This table gives calculated values of bulk modulus and formation energy for 11 crystals that contain lead. The calculations were done with r2SCAN+rVV10 in VASP. Only the mean atomic mass column was not calculated in this way: it is taken from the formula.

| crystal | structure | bulk modulus (GPa) | formation energy (eV/atom) | mean atomic mass (u) |
|---|---|---|---|---|
| MgPbO2 | P4mm | 34.2 | -1.942 | 65.88 |
| PbAs2O6 | P-31m | 135.5 | -1.498 | 50.34 |
| SnPb3O6 | R3 | 53.4 | -1.417 | 83.63 |
| SnPbBr4 | R-3m | 16.6 | -1.118 | 107.59 |
| SnPbI4 | R-3m | 14.2 | -0.900 | 138.92 |
| LaPbBi2 | P4/mmm | 55.2 | -0.622 | 191.02 |
| Pb3Te2Se | P-3m1 | 47.4 | -0.550 | 159.30 |
| BaPbBi2 | P4/mmm | 41.9 | -0.549 | 190.62 |
| PbTe | rock salt | 45.4 | -0.507 | 167.40 |
| SnPb | rock salt | 49.0 | 0.147 | 162.95 |
| SiPbC2 | P-6m2 | 70.1 | 1.527 | 64.83 |

There is no clear link between the bulk modulus and the mean atomic mass among these crystals. Splitting the table in two is useful here: the 3 crystals that contain oxygen average 74.4 GPa in bulk modulus, and the others average 42.5 GPa. The bulk modulus ranges from 14.2 GPa for SnPbI4 up to 135.5 GPa for PbAs2O6.